For this table we calculated the formation energy and maximum atomic spin moment of 11 crystals that contain cadmium, using PBE+U as implemented in VASP 6.6.1. Mean atomic masses are taken from the formulas and are not part of the calculated output.

| crystal | structure | formation energy (eV/atom) | mean atomic mass (u) | max. spin moment of an atom (μB) |
|---|---|---|---|---|
| LiV4Cd3O12 | R-3 | -2.07 | 37 | 1.03 |
| CrCdF5 | C2/c | -2.80 | 37 | 2.90 |
| Cr2CdNiO6 | P1 | -1.71 | 37 | 2.28 |
| VCrCdO4 | Cmcm | -1.89 | 40 | 3.72 |
| Nb2CdNi2O9 | Cmc2_1 | -1.98 | 40 | 1.53 |
| Cd4Co6MoO16 | Fmm2 | -1.37 | 43 | 2.98 |
| Cd2FeGe2O7 | P-42_1m | -1.71 | 45 | 3.72 |
| CrCd2O4 | Pbam | -1.60 | 49 | 2.14 |
| Cd2CoBiO6 | Cmc2_1 | -1.31 | 59 | 2.91 |
| Eu3Nb2CdO9 | P-3m1 | -2.96 | 60 | 6.74 |
| Gd2Cd8Ag3 | I-42m | -0.12 | 118 | 6.99 |

Crystals with a larger maximum atomic spin moment tend to have a higher mean atomic mass as well, though not in every case. The trend does not hold for VCrCdO4 and CrCd2O4. VCrCdO4 has a larger maximum atomic spin moment than CrCd2O4 (3.72 μB and 2.14 μB). Its mean atomic mass of 40 u is still lower than the 49 u of CrCd2O4. Among the crystals in the table, Gd2Cd8Ag3 has the largest maximum atomic spin moment at 6.99 μB, and LiV4Cd3O12 has the smallest at 1.03 μB. These calculations cover properties, not whether a crystal can be made, and some of the crystals listed are purely hypothetical.